Listed here are 7 point defects in crystals that contain scandium together with their defect formation energy, maximum shift of a host atom and gap between filled and empty levels, which were obtained from PBEsol calculations in the unnamed code.

```
crystal    crystal structure                                                                                              defect  defect formation energy (eV)  max. shift of a host atom (Å)  gap between filled and empty levels (eV)
Sc3In2N5                Immm                                                   In-on-Sc antisite (site 2 of 2), cell of 30 atoms                           4.7                          0.080                                      1.31
SrSc2O4                 Cmcm                                                          O vacancy (next to 4 Sc), cell of 41 atoms                           6.6                          0.070                                      0.25
Sc2AlInO6                 R3                                                                        In vacancy, cell of 39 atoms                           7.8                          0.317                                      0.24
ScInCu2O4              P-3m1                         Cu-on-In antisite, −1% biaxial strain in the (0001) plane, cell of 32 atoms                           2.8                          0.135                                      0.04
ScInO3                   R3c                                                                   Cu interstitial, cell of 41 atoms                           3.8                          0.295                                      0.00
Sc6InN7                 C2/m                                                           N vacancy (site 2 of 4), cell of 27 atoms                           2.3                          0.108                                      0.00
YSc2InN4               I-4m2  N vacancy (next to 2 In, 3 Sc and 1 Y), −0.75% biaxial strain in the (001) plane, cell of 39 atoms                           2.1                          0.144                                      0.00
```

There is a general tendency for the gap between filled and empty levels to be larger where the defect formation energy is higher. An exception is the In vacancy in Sc2AlInO6: its defect formation energy (7.8 eV) is higher than that of the In-on-Sc antisite in Sc3In2N5 (4.7 eV), yet its gap between filled and empty levels, 0.24 eV, is smaller than that of the In-on-Sc antisite in Sc3In2N5 (1.31 eV).